## Calculated Young's modulus and entropy at 298 K across crystals of space group P3m1

Here we have 12 crystals of space group P3m1. Their Young's modulus and entropy at 298 K were computed with PBEsol, using VASP.

```
crystal    Young's modulus (GPa)  entropy at 298 K (J/(K·mol of atoms))
Al2SbP                     86.95                                   27.9
MgCdSeS                    43.28                                   34.9
SrGaSiH                   106.67                                   25.3
WSi3C4                    363.26                                   13.8
In2AsP                     73.65                                   36.0
AlBPN                     281.40                                   11.4
InB2N3                    280.41                                   11.3
Al3AsP2                   111.04                                   23.5
Si2Sn                     103.41                                   27.7
Al2GaAs2P                 108.20                                   27.4
GaB2Sb3                   112.83                                   27.4
GaAlAs2                   101.26                                   30.7
```

At one end of the Young's modulus range we find WSi3C4 with 363.26 GPa, and at the other end MgCdSeS with 43.28 GPa. For most of these crystals, a higher entropy at 298 K goes along with a lower Young's modulus. The tendency does not hold for WSi3C4 and InB2N3. The entropy at 298 K is 13.8 J/(K·mol of atoms) for WSi3C4 and 11.3 J/(K·mol of atoms) for InB2N3, while the Young's modulus is 363.26 GPa and 280.41 GPa respectively, so the Young's modulus of WSi3C4 is higher. Among the crystals that contain boron, 3 in number, the mean Young's modulus is 224.88 GPa. For the other crystals it is 121.97 GPa.